# Crystals of space group Pm: minimum direct gap and effective electron mass

For 13 crystals of space group Pm, minimum direct gap and effective electron mass were calculated with PBEsol, using VASP. The results are collected below.

| crystal | minimum direct gap (eV) | electron mass (mₑ) |
|---|---|---|
| SiGe4SnN8 | 1.897 | 0.262 |
| Al3As3N8 | 1.074 | 0.334 |
| Al2Ga3InN6 | 1.447 | 0.181 |
| ZrHfGeSnO8 | 2.042 | 0.379 |
| MgCd3Sn2O8 | 0.926 | 0.176 |
| YAl2BN4 | 2.089 | 0.342 |
| Cs2Y2S3O | 1.871 | 0.493 |
| MgHgSe2 | 0.434 | 0.073 |
| AlGaIn2P4 | 1.121 | 0.127 |
| ScGa2BN4 | 2.520 | 0.284 |
| SiGe3Sn2N8 | 1.403 | 0.230 |
| Ba2TeSeO6 | 3.110 | 1.384 |
| Y2GaBN4 | 1.824 | 0.986 |

In general, the effective electron mass increases with the minimum direct gap, though not in every case. Compare ScGa2BN4 and Y2GaBN4. With 2.520 eV, the minimum direct gap of ScGa2BN4 is larger than the 1.824 eV of Y2GaBN4, yet its effective electron mass, 0.284 mₑ, is smaller than 0.986 mₑ.

The tendency likewise fails for Al2Ga3InN6 and Al3As3N8. With 1.447 eV against 1.074 eV, Al2Ga3InN6 has the larger minimum direct gap, while its effective electron mass (0.181 mₑ) is smaller than that of Al3As3N8 (0.334 mₑ). The largest effective electron mass belongs to Ba2TeSeO6 with 1.384 mₑ, the smallest effective electron mass to MgHgSe2 with 0.073 mₑ.